For 8 point defects in crystals that contain germanium, the density of states near the Fermi level, change in volume per atom and distance to the site's neighbours were calculated with r2SCAN using the unnamed code. The results are given in the table below.

```
crystal     crystal structure                      defect  DOS within 0.4 eV of the Fermi level (states/eV per atom)  change in volume (%)  mean distance to neighbours (Å)
Sc4Ge3                  I-43d                    8.33% Sn                                                       0.48                  1.60                            2.950
Ge3Sn                     R3m  In-doped, cell of 28 atoms                                                       0.13                  1.55                            2.684
NiPtGe                   Pmmn                      25% Cu                                                       0.39                  1.20                            2.672
GeC                      Imm2  Ga-doped, cell of 30 atoms                                                       0.24                 −0.05                            2.001
Ti3TaSi3Ge               Pmm2  Ga-doped, cell of 32 atoms                                                       0.53                 −0.19                            2.780
Si7Ge4C                    Cm                      25% Ga                                                       0.13                 −0.37                            2.387
V3Ge                    Pm-3n  Mn-doped, cell of 32 atoms                                                       1.11                 −0.89                            2.728
Zr5Ge3               P6_3/mcm                      10% Ta                                                       0.55                 −1.83                            3.222
```

The distance to the site's neighbours tended to be larger where the density of states near the Fermi level was higher, with some exceptions. The trend was broken by Mn-doped V3Ge and Sc4Ge3 with 8.33% Sn: although the density of states near the Fermi level was higher for Mn-doped V3Ge (1.11 states/eV per atom) than for Sc4Ge3 with 8.33% Sn (0.48 states/eV per atom), the distance to the site's neighbours of Mn-doped V3Ge was smaller, at 2.728 Å against 2.950 Å.